What follows are calculated density of states near the Fermi level and surface energy for 6 films that contain cobalt. I did the calculations in VASP at the LDA level.

| crystal | crystal structure | film | DOS within 0.2 eV of the Fermi level (states/eV per atom) | surface energy (J/m²) |
|---|---|---|---|---|
| Fe2CoNi(110) | P4/mmm | 3.4 Å | 1.36 | 3.10 |
| CoRh(100) | Pmmn | 7.8 Å | 1.81 | 3.07 |
| Ti2CoCu(010) | P2_1/m | 4.5 Å | 1.27 | 2.46 |
| ScCoSi(010) | Pnma | 3.9 Å | 0.94 | 2.22 |
| Co2NiGe2(11-20) | P3m1 | 5.7 Å | 1.07 | 1.85 |
| CoNiSiSn(110) | P4mm | 9.1 Å | 0.69 | 1.05 |

As far as I can see, surface energy and density of states near the Fermi level tend to rise together here. Fe2CoNi(110) and CoRh(100) don't fit the trend. Although Fe2CoNi(110) has the higher surface energy (3.10 J/m² versus 3.07 J/m²), its density of states near the Fermi level is lower: 1.36 states/eV per atom against 1.81 states/eV per atom.